What you see in the table are the band gap and ionisation energy of 13 films that contain aluminium, calculated with PW91 using GPAW. Before any of this, the structures had already been relaxed with PBE.

```
crystal               crystal structure                     film  band gap (eV)  ionisation energy (eV)
AlGa2Sb3(11-20)                    P3m1                    4.4 Å            1.2                   4.786
Al5Ga5In5Sb6As9(010)                  –  10 Å, Sb at the surface            0.3                   4.416
Al2O3(0001)                        R-3c                    4.4 Å            3.4                   5.614
Sc2AlN3(001)                     I4/mmm                   13.1 Å            0.2                   3.138
AlAs(110)                   zinc blende                    6.1 Å            0.4                   5.404
Al2GaSbAs2(010)                       –  12 Å, Sb at the surface            0.6                   4.633
AlGaAsN(11-20)                      R3m                    5.3 Å            0.6                   4.868
Al2Ga3Sb5(11-20)                      –   9 Å, Sb at the surface            0.8                   4.559
AlIn2AsP2(11-20)                   P3m1                   10.4 Å            1.1                   5.220
AlBiO3(100)                        C2/m                   11.8 Å            2.5                   5.960
GaAlN2(100)                      Pca2_1                   13.7 Å            2.1                   5.713
GaAlP2(11-20)                      P3m1                    9.7 Å            1.7                   5.589
Al2GaB3P3N3(10-10)                 P31m                   14.3 Å            1.4                   4.949
```

If you sort by band gap, the ionisation energy tends to climb along with it. It is a tendency, not a strict rule. AlGa2Sb3(11-20) and AlAs(110) go against the trend. AlGa2Sb3(11-20) has the larger band gap of the two (1.2 eV versus 0.4 eV), but its ionisation energy of 4.786 eV is lower than the 5.404 eV we get for AlAs(110). Group the crystals into those that contain arsenic, 5 of them, and the others. The mean band gap is 0.6 eV for the first group and 1.7 eV for the second.